# Young's modulus, mean nearest-neighbour distance and transverse speed of sound of crystals that contain ruthenium

This page collects calculated Young's modulus, mean nearest-neighbour distance and transverse speed of sound for 9 crystals that contain ruthenium. The calculations were carried out in UPET at the PET-OMat-S level.

\begin{tabular}{lrrrr}
\hline
crystal & structure & Young's modulus (GPa) & mean nearest-neighbour distance (Å) & transverse speed of sound (km/s) \\
\hline
GaRu2Bi & P2\_1 & 111 & 2.60 & 1.9 \\
HfVRu2O8 & P-4m2 & 116 & 1.98 & 2.6 \\
LuRu & CsCl type & 119 & 2.88 & 1.9 \\
CoPdRuSi6 & Imm2 & 149 & 2.35 & 3.2 \\
FeRu5Sn6 & C2/m & 164 & 2.68 & 2.7 \\
CuAgIrRu & P4mm & 217 & 2.66 & 2.5 \\
TaFeRu2 & Heusler & 233 & 2.67 & 2.7 \\
Al3NiRhRu & P4mm & 257 & 2.55 & 3.7 \\
CoRu & Cm & 328 & 2.53 & 3.5 \\
\hline
\end{tabular}

- For CoRu, a Young's modulus of 328 GPa is calculated, which is the highest in the table. The lowest Young's modulus is that of GaRu2Bi, 111 GPa.
- A tendency can be seen for the Young's modulus to be higher in crystals whose transverse speed of sound is higher.
- An exception is found for CoPdRuSi6 and CuAgIrRu: the transverse speed of sound of CoPdRuSi6 is higher (3.2 km/s against 2.5 km/s), yet its Young's modulus is lower (149 GPa against 217 GPa).

It should be kept in mind that some of these crystals exist only on paper. Calculations of this kind do not establish whether they can be made.